### Computed density, transverse speed of sound and longitudinal speed of sound for crystals that contain iron

Listed below are the density, transverse speed of sound and longitudinal speed of sound of 11 crystals that contain iron, as calculated with MACE-MPA-0 using MACE.

| crystal | structure | density (g/cm³) | transverse speed of sound (km/s) | longitudinal speed of sound (km/s) |
|---|---|---|---|---|
| Fe3NiB4 | Imm2 | 7.175 | 4.43 | 7.7 |
| FeNiSi2 | Pmn2_1 | 6.005 | 4.16 | 7.2 |
| AlGaFe2Co4 | P4/nmm | 7.845 | 3.52 | 6.6 |
| FeNiO2 | P4/mmm | 5.937 | 3.42 | 7.0 |
| MnFeNi9Pt | P4mm | 9.937 | 3.12 | 5.8 |
| Fe2Co6NiSi3 | I4/mmm | 7.683 | 3.07 | 6.5 |
| Fe2PdRh | P4/mmm | 9.647 | 2.62 | 5.1 |
| Fe2NiCuPt4 | Pmma | 15.181 | 2.35 | 4.6 |
| FePd4 | R-3m | 10.701 | 2.27 | 4.6 |
| Fe2Co3Pt | Cmmm | 10.790 | 2.16 | 5.0 |
| Fe2Ni3Au3 | P-4m2 | 13.055 | 1.98 | 4.2 |

The highest density in the table is found for Fe2NiCuPt4, at 15.181 g/cm³, and the lowest for FeNiO2, at 5.937 g/cm³. In general, a higher longitudinal speed of sound is accompanied by a lower density. An exception to this trend is Fe3NiB4: its longitudinal speed of sound is higher than that of FeNiO2 (7.7 km/s vs 7.0 km/s), yet its density is higher (7.175 g/cm³ vs 5.937 g/cm³). The 3 crystals that contain platinum have a mean density of 11.969 g/cm³, whereas the mean for the remaining crystals is 8.506 g/cm³.